### Work function and surface energy of films that contain nickel

The following table collects calculated values of the work function and surface energy for 9 films that contain nickel. Each value was obtained with r2SCAN, as implemented in GPAW.

```
crystal        crystal structure    film  work function (eV)  surface energy (J/m²)
Al5Ni(001)                  P2/m   6.5 Å                 4.1                    0.9
HfNiGe2(100)              Pmn2_1   5.8 Å                 4.2                    1.4
NiRuSi2(100)                P2_1  13.7 Å                 4.4                    2.6
GaNiIrBi(100)             Pmn2_1   5.9 Å                 4.6                    1.1
NiRuSiGe(010)             Pmn2_1   5.5 Å                 4.8                    2.4
NiPdSi2(110)                Pmm2   6.8 Å                 4.8                    0.9
NbNi3(100)                  Pmmn   4.2 Å                 4.8                    2.4
NiAs2(001)                  Pnnm   8.9 Å                 5.0                    1.2
CoNiSi4(100)                Pmmn   5.6 Å                 5.0                    1.8
```

Knowing the surface energy of a crystal in this table says little about its work function.